Calculated band gaps of crystals that contain oxygen

This table gathers calculated values of band gaps for 9 crystals that contain oxygen. The calculations used MS2 and were run in VASP. We used structures previously relaxed at the PBE level. The mean atomic mass is set by the formula, not by the calculations.

\begin{tabular}{lrrr}
\hline
crystal & structure & mean atomic mass (u) & band gap (eV) \\
\hline
SiGeO4 & P2\_1/c & 27 & 3.1 \\
ZrGeO4 & Pmn2\_1 & 38 & 2.1 \\
GeSnO4 & F-43m & 43 & 2.1 \\
La2TiRuO6 & R-3 & 52 & 1.4 \\
Ba2As2O5 & P2\_1/c & 56 & 3.3 \\
PbTiO3 & I4/m & 61 & 2.6 \\
Hf2NbWO8 & P1 & 63 & 0.0 \\
HfO2 & P4\_2/nmc & 70 & 4.8 \\
Ba2PbO4 & I4/mmm & 78 & 1.4 \\
\hline
\end{tabular}

No clear trend links the mean atomic mass to the band gap within this table. At the two ends of the band gap range sit HfO2, with 4.8 eV, and Hf2NbWO8, with 0.0 eV.